This table gives the volume per atom and band gap of 11 crystals that contain oxygen as calculated with RPBE in VASP.

| crystal | structure | volume per atom (Å³) | band gap (eV) |
|---|---|---|---|
| ReO3 | P6_322 | 12.015 | 0.0 |
| OsTcO6 | P4/mmm | 13.546 | 0.0 |
| WO2 | P4_2/mnm | 11.493 | 0.0 |
| SnO2 | rutile | 12.858 | 0.5 |
| HfTiO4 | Pnc2 | 11.808 | 3.1 |
| LiNbO3 | R3c | 11.478 | 3.4 |
| Ti2SnO6 | C222 | 21.755 | 3.4 |
| BaSrZrHfO6 | F-43m | 15.001 | 3.4 |
| LaAlO3 | I4/mcm | 11.379 | 3.6 |
| BaSrHf2O6 | Cmmm | 14.767 | 3.6 |
| ZrHfSi2O8 | I-4m2 | 11.310 | 4.6 |

The largest volume per atom in this set belongs to Ti2SnO6 (21.755 Å³) and the smallest to ZrHfSi2O8 (11.310 Å³). Between the volume per atom and the band gap, no consistent trend can be seen here. Close agreement in volume per atom between WO2 and LiNbO3, at 11.493 Å³ and 11.478 Å³, is not matched in band gap, which comes to 0.0 eV and 3.4 eV respectively.